### Results for crystals that contain antimony: calculated shear modulus and transverse speed of sound

Listed below are the shear modulus and transverse speed of sound of 7 crystals that contain antimony, as obtained from calculations at the r2SCAN+D3(BJ) level with GPAW.

| crystal | structure | shear modulus (GPa) | transverse speed of sound (km/s) |
|---|---|---|---|
| AlGaSbAs | Pmm2 | 39 | 2.9 |
| AlGaInSb3 | P3m1 | 28 | 2.3 |
| AlGaSbP | Pmm2 | 42 | 3.1 |
| GaIn3Sb4 | Amm2 | 24 | 2.1 |
| AlIn3Sb4 | Pmm2 | 25 | 2.2 |
| GaIn3Sb2P2 | Amm2 | 29 | 2.3 |
| AlGa2Sb3 | I-4m2 | 35 | 2.6 |

The data suggest a general tendency: where the shear modulus is higher, the transverse speed of sound is usually higher too. Crystals that contain indium, 4 in number, show a mean shear modulus of 26 GPa, while the others show 39 GPa.